Listed below are 9 crystals of space group P4mm with their density of states near the Fermi level, mean nearest-neighbour distance and formation energy. These are calculated values, obtained with PBEsol in VASP 6.6.1. Calculations of this kind do not show whether all of these crystals can actually be made, and some of them exist only on paper.

| crystal | DOS within 0.2 eV of the Fermi level (states/eV per atom) | mean nearest-neighbour distance (Å) | formation energy (eV/atom) |
|---|---|---|---|
| ZnAlGe | 0.39 | 2.6602 | 0.18 |
| MnCr3AlGa | 0.69 | 2.4184 | −0.13 |
| WMoSi2Ge2 | 0.15 | 2.6212 | −0.31 |
| Ti3Ta2CuRu4 | 0.47 | 2.6423 | −0.46 |
| AlGaCoPd | 0.46 | 2.5056 | −0.60 |
| TiAlNiIr | 0.82 | 2.5502 | −0.73 |
| Hf2V2SiGe | 0.43 | 2.5881 | −0.73 |
| Ti2Al3RhRu4 | 0.48 | 2.5854 | −0.79 |
| HfV3CN3 | 0.76 | 2.0246 | −1.15 |

The mean nearest-neighbour distance ranges from 2.0246 Å for HfV3CN3 to 2.6602 Å for ZnAlGe. Crystals with a larger mean nearest-neighbour distance tend, on the whole, to have a lower density of states near the Fermi level. An exception can be seen in Ti3Ta2CuRu4, whose mean nearest-neighbour distance (2.6423 Å) is larger than that of Hf2V2SiGe (2.5881 Å), while its density of states near the Fermi level (0.47 states/eV per atom) is higher than that of Hf2V2SiGe (0.43 states/eV per atom). For WMoSi2Ge2 and Ti3Ta2CuRu4, the mean nearest-neighbour distance hardly differs (2.6212 Å against 2.6423 Å), while the density of states near the Fermi level differs clearly (0.15 states/eV per atom against 0.47 states/eV per atom).